Here are 14 films with (100) faces with their surface energy and mean nearest-neighbour distance. Every value comes from a SevenNet-0 calculation run in SevenNet 0.13.0.

| crystal | crystal structure | film | surface energy (J/m²) | mean nearest-neighbour distance (Å) |
|---|---|---|---|---|
| AlNi(100) | C2/m | 10.7 Å | 1.88 | 2.4295 |
| ZrTiSi2(100) | Pmn2_1 | 7.5 Å | 1.79 | 2.5409 |
| HfO2(100) | P4_2/nmc | 5.3 Å | 1.60 | 2.1400 |
| TiSiGe(100) | Fdd2 | 3.7 Å | 1.31 | 2.5410 |
| ZrO2(100) | P4_2/nmc | 9.1 Å | 1.24 | 2.0914 |
| MoO2(100) | P4_2/mnm | 9.3 Å | 1.20 | 1.9670 |
| CaNiGe(100) | P4/nmm | 8.3 Å | 0.73 | 2.5307 |
| HfTiO4(100) | I-4m2 | 7.8 Å | 0.65 | 1.9165 |
| KLaC2O6(100) | Pmn2_1 | 10.2 Å | 0.62 | 1.5386 |
| Al2O3(100) | C2/m | 11.4 Å | 0.59 | 1.8004 |
| BaAl4(100) | I4/mmm | 9.1 Å | 0.57 | 2.8553 |
| In4CuAg(100) | I422 | 10.3 Å | 0.39 | 2.8016 |
| Ag2HgGeSe4(100) | I-42m | 11.8 Å | 0.26 | 2.4836 |
| SiSn(100) | I-4m2 | 16.1 Å | 0.25 | 2.8083 |

Of all the crystals here, BaAl4(100) has the largest mean nearest-neighbour distance (2.8553 Å) and KLaC2O6(100) the smallest (1.5386 Å). In this set, the surface energy does not follow the mean nearest-neighbour distance in any obvious way. The mean nearest-neighbour distance barely differs between ZrTiSi2(100) (2.5409 Å) and CaNiGe(100) (2.5307 Å), but the surface energy clearly does, at 1.79 J/m² and 0.73 J/m².